Below are the calculated minimum direct gaps of 8 crystals that contain arsenic. The calculations used PBE0 as implemented in VASP. All crystals were first relaxed with PBE, and the calculations were then performed on the relaxed structures. The mean atomic mass depends only on the formula of a crystal and is therefore not part of the calculated results.

| crystal | minimum direct gap (eV) | mean atomic mass (u) |
|---|---|---|
| Ga2SbAs (P3m1) | 0.6 | 84.0 |
| InAs (zinc blende) | 0.8 | 94.9 |
| Al3As2P (P3m1) | 3.5 | 43.6 |
| Mg3As2O8 (P2_1/c) | 6.3 | 27.0 |
| Ga2AsP (P3m1) | 2.2 | 61.3 |
| Al3Ga2Sb4As (Imm2) | 1.7 | 78.2 |
| Al2Ga3As5 (I-4m2) | 2.0 | 63.8 |
| AlGaInAs3 (P3m1) | 1.3 | 72.7 |

In most pairs of crystals, the one with the larger minimum direct gap has the lower mean atomic mass. A departure from this pattern is seen for InAs and Ga2SbAs. Their minimum direct gaps are 0.8 eV and 0.6 eV, so InAs has the larger minimum direct gap, but the mean atomic masses are 94.9 u and 84.0 u, so the mean atomic mass of InAs is higher. Of all the entries, Mg3As2O8 reaches the largest minimum direct gap and Ga2SbAs the smallest, with 6.3 eV and 0.6 eV respectively.